The table holds 11 crystals that contain antimony. It lists their maximum atomic spin moment, band gap on the k-point mesh and volume per atom. VASP was used to compute these with PBE+U. Zero stands for any gap under 0.1 eV.

\begin{tabular}{lrrrr}
\hline
crystal & structure & max. spin moment of an atom (μB) & gap on the k-point mesh (eV) & volume per atom (Å³) \\
\hline
LiNi2SbO4 & P4/nmm & 1.8 & 1.67 & 13.01 \\
NiSb2O4 & P4\_2/mbc & 1.8 & 2.33 & 15.63 \\
Fe4B3SbO10 & Cm & 3.8 & 3.00 & 11.61 \\
LiCo2SbO4 & P4/nmm & 2.6 & 1.63 & 13.22 \\
SrMn2Sb2O8 & R-3 & 4.6 & 0.92 & 14.60 \\
TaVSb2O8 & P-1 & 0.0 & 1.62 & 14.31 \\
Mn2Bi3Sb3O14 & R-3m & 4.6 & 1.62 & 13.46 \\
VCuSb2O6 & P2\_1/c & 0.0 & 0.92 & 15.25 \\
Gd4GeSb7 & P1 & 6.9 & 0.00 & 27.70 \\
Eu3GaSn2Sb & Cmce & 6.8 & 0.00 & 34.01 \\
LuV2SbO8 & I-4m2 & 0.0 & 2.31 & 13.52 \\
\hline
\end{tabular}

The volume per atom ranges from 11.61 Å³ to 34.01 Å³. The low end is Fe4B3SbO10. The high end is Eu3GaSn2Sb. The band gap on the k-point mesh mostly falls as the volume per atom grows. A few crystals may break this pattern. Compare NiSb2O4 with Mn2Bi3Sb3O14. The volume per atom is larger for NiSb2O4, at 15.63 Å³ against 13.46 Å³. The band gap on the k-point mesh of NiSb2O4, 2.33 eV, is nevertheless larger than that of Mn2Bi3Sb3O14, 1.62 eV.